For 16 crystals that contain arsenic, we calculated the density and volume per atom with PBE as implemented in VASP. The mean atomic mass in the table is not a result of the calculations. It follows directly from the chemical formula.

```
crystal      structure  density (g/cm³)  volume per atom (Å³)  mean atomic mass (u)
AlAs2           P4/nmm             4.30                  22.8                 58.94
B5As2            P-3m1             4.53                  10.7                 29.13
B3As        Cu3Au type             4.60                   9.7                 26.84
Al2As5            P4mm             4.93                  20.6                 61.22
B4As3N           P-43m             5.01                  11.7                 35.25
GaB2As3           P3m1             5.16                  17.0                 52.68
AlIn2Sb2As      I4/mmm             5.17                  30.8                 95.84
CsAgAs           P-6m2             5.17                  33.8                105.23
Ga2InAs3        Cmc2_1             5.18                  25.6                 79.84
Y3As        Cu3Au type             5.57                  25.4                 85.41
Nb3As4           P-43m             5.70                  24.1                 82.63
InAs5           P6/mmm             6.10                  22.2                 81.57
As3Se       Cu3Au type             6.41                  19.7                 75.93
In3As             Cmmm             6.64                  26.2                104.85
HfGa2As2        P4/mmm             7.71                  20.1                 93.56
AuAs3       Cu3Au type             9.07                  19.3                105.43
```

- The largest volume per atom in the table belongs to CsAgAs, at 33.8 Å³, and the smallest volume per atom to B3As, at 9.7 Å³.
- The mean atomic mass mostly increases with the volume per atom, so a larger volume per atom usually means a higher mean atomic mass.
- Ga2InAs3 and AuAs3 run against this tendency. Ga2InAs3 has the larger volume per atom of the two (25.6 Å³ against 19.3 Å³), yet its mean atomic mass is lower (79.84 u against 105.43 u).
- The mean volume per atom is 12.3 Å³ among the 4 crystals that contain boron and 24.2 Å³ among the others.